Below, elastic constant C44 and Poisson's ratio for 9 crystals that contain sulfur. All of it was calculated in the unnamed plane-wave code at the PBE+D3(BJ) level.

| crystal | structure | C44 (GPa) | Poisson's ratio |
|---|---|---|---|
| VS2 | CdI2 type | 26.4 | 0.1811 |
| NbS2 | CdI2 type | 23.7 | 0.1881 |
| Re2Se3S | P-3m1 | 22.1 | 0.1984 |
| ReMoSe2S2 | P3m1 | 22.4 | 0.2178 |
| Ga2SeS | P-3m1 | 9.5 | 0.2435 |
| ZrSn3S8 | P-3m1 | 10.9 | 0.2449 |
| Al2SeS | P-3m1 | 8.9 | 0.2497 |
| In2SeS | P-3m1 | 9.4 | 0.2743 |
| La4Te3S3 | R3m | 8.2 | 0.3177 |

The highest elastic constant C44 belongs to VS2, at 26.4 GPa, and the lowest elastic constant C44 to La4Te3S3, at 8.2 GPa. Crystals with a higher elastic constant C44 tend to have a lower Poisson's ratio, though not in every case.

ReMoSe2S2 breaks this: its elastic constant C44 is higher than that of Re2Se3S, 22.4 GPa against 22.1 GPa, yet its Poisson's ratio is higher, 0.2178 against 0.1984. Down one group, Al2SeS 8.9 GPa, Ga2SeS 9.5 GPa, In2SeS 9.4 GPa, the elastic constant C44 goes up at some steps and down at others.